**Comparing band gaps across crystals that contain germanium**

To get a feel for how such data can be read, we start from a table of 9 crystals that contain germanium. Their band gaps were calculated with PBE in GPAW with local orbitals. The mean atomic mass in the table is not a result of the calculations. It follows directly from the chemical formula.

\begin{tabular}{lrrr}
\hline
crystal & structure & band gap (eV) & mean atomic mass (u) \\
\hline
SiGeO4 & P2\_1 & 4.0 & 27 \\
SiGeO4 & R-3m & 3.6 & 27 \\
GeO2 & P4\_32\_12 & 3.1 & 35 \\
HfGeO4 & Pmmm & 0.8 & 53 \\
GaAuGeTe2Se2 & C2 & 0.3 & 107 \\
Si2GeP4 & P2\_1/m & 0.0 & 36 \\
GeSnC2 & R3m & 0.0 & 54 \\
Ti3Co3SiGe2 & P-6 & 0.0 & 55 \\
Si3Ge2SnC2 & P3m1 & 0.0 & 47 \\
\hline
\end{tabular}

There is a clear inverse trend between the band gap and the mean atomic mass. On the whole, the crystals with a larger band gap show a lower mean atomic mass. Not every pair follows the trend, however. GaAuGeTe2Se2 has a larger band gap than Si2GeP4, with 0.3 eV compared with 0.0 eV, but its mean atomic mass of 107 u is higher than the 36 u of Si2GeP4. Averaged over the 4 crystals that contain oxygen, the band gap is 2.9 eV. For all the other crystals, the average is 0.1 eV.